**Comparing point defects in crystals that contain sulfur by distance to the site's neighbours and change in volume per atom**

Below you will find 11 point defects in crystals that contain sulfur. Their distance to the site's neighbours and change in volume per atom were calculated with PBE, and CP2K 2026.2 was the program used.

| crystal | crystal structure | defect | mean distance to neighbours (Å) | change in volume (%) |
|---|---|---|---|---|
| Ti6SeS5 | P-6m2 | 20% Te | 2.7826 | 6.8 |
| OsS2 | Pa-3 | 25% Ta | 2.4476 | 6.1 |
| Cd2SeS | P3m1 | 25% Sb | 2.9099 | 2.6 |
| Hf2S | P6_3/mmc | Se-doped, cell of 24 atoms | 2.7068 | 1.1 |
| Ti2CuS4 | spinel | 6.25% As | 2.4803 | 1.1 |
| NbPbS2 | P6_3/mmc | 6.25% Se | 2.6074 | 1.0 |
| ZnCdSeS | Pmm2 | P-doped, cell of 32 atoms | 2.4335 | 0.1 |
| SrS | rock salt | Na-doped, cell of 32 atoms | 3.0756 | -0.5 |
| PbS | rock salt | As-doped, cell of 32 atoms | 2.9842 | -0.6 |
| CdHgS2 | Cm | 25% Mn, +0.8% biaxial strain in the (10-10) plane | 2.4461 | -1.5 |
| Pb3Se2S | Immm | Ga-doped, cell of 30 atoms | 3.0706 | -1.8 |

The largest change in volume per atom belongs to Ti6SeS5 with 20% Te, at 6.8 %. At the other end sits Ga-doped Pb3Se2S, whose change in volume per atom of -1.8 % is the smallest in the table. A first guess might be that distance to the site's neighbours and change in volume per atom go together, but in this table they show no clear relation. The 3 crystals that contain lead have a mean change in volume per atom of -0.5 %. For the others, the mean is 2.0 %.